Films that contain phosphorus: minimum direct gap and ionisation energy

The table below holds the minimum direct gap and ionisation energy for 10 films that contain phosphorus. All values are computed with LDA in GPAW 26.7.0. Before these calculations, the crystal structures were relaxed with PBEsol.

\begin{tabular}{lrrrr}
\hline
crystal & crystal structure & film & minimum direct gap (eV) & ionisation energy (eV) \\
\hline
Al3AsP2(11-20) & P3m1 & 5.9 Å & 0.39 & 5.653 \\
GaIn2P3(100) & I-4m2 & 8.1 Å & 1.20 & 5.367 \\
Al3SbAsP(010) & Cm & 8.2 Å & 1.23 & 5.502 \\
AlP(11-20) & wurtzite & 5.8 Å & 1.45 & 5.939 \\
Ga2InP3(100) & I-4m2 & 3.9 Å & 1.51 & 5.494 \\
Ga3InSb2AsP(010) & Cm & 4.2 Å & 1.59 & 5.125 \\
AlIn4As2P3(010) & Cm & 4.2 Å & 1.71 & 5.481 \\
Al2GaP3(010) & Imm2 & 11.6 Å & 1.73 & 5.630 \\
AlGaSbP(11-20) & R3m & 4.2 Å & 1.81 & 5.450 \\
Cd2PI(11-20) & R3m & 4.3 Å & 2.50 & 5.806 \\
\hline
\end{tabular}

The ionisation energy ranges from 5.125 eV for Ga3InSb2AsP(010) up to 5.939 eV for AlP(11-20). The minimum direct gap and the ionisation energy appear unrelated in this set of crystals. Of the crystals in the table, 4 contain indium. Their mean ionisation energy is 5.367 eV, while the others average 5.663 eV.